### Crystals of space group P3m1, calculated density and density of states near the Fermi level

Below are density and density of states near the Fermi level of 8 crystals of space group P3m1. All values were calculated with r2SCAN in VASP 6.6.1.

```
crystal    density (g/cm³)  DOS within 0.2 eV of the Fermi level (states/eV per atom)
Ti2TaW3              13.98                                                        1.0
Ta2WMoN4             13.84                                                        0.3
TaNbN                11.67                                                        0.4
Hf2TiC2N             10.69                                                        0.2
Nb2Cu3Ag              8.97                                                        0.6
TaNbSi3C5             5.86                                                        0.4
TiAl2Ag               5.30                                                        0.9
Zr2NbSiC4             5.09                                                        0.4
```

In this set, density of states near the Fermi level does not follow density in any clear way. Density of states near the Fermi level spans from 0.2 states/eV per atom for Hf2TiC2N to 1.0 states/eV per atom for Ti2TaW3.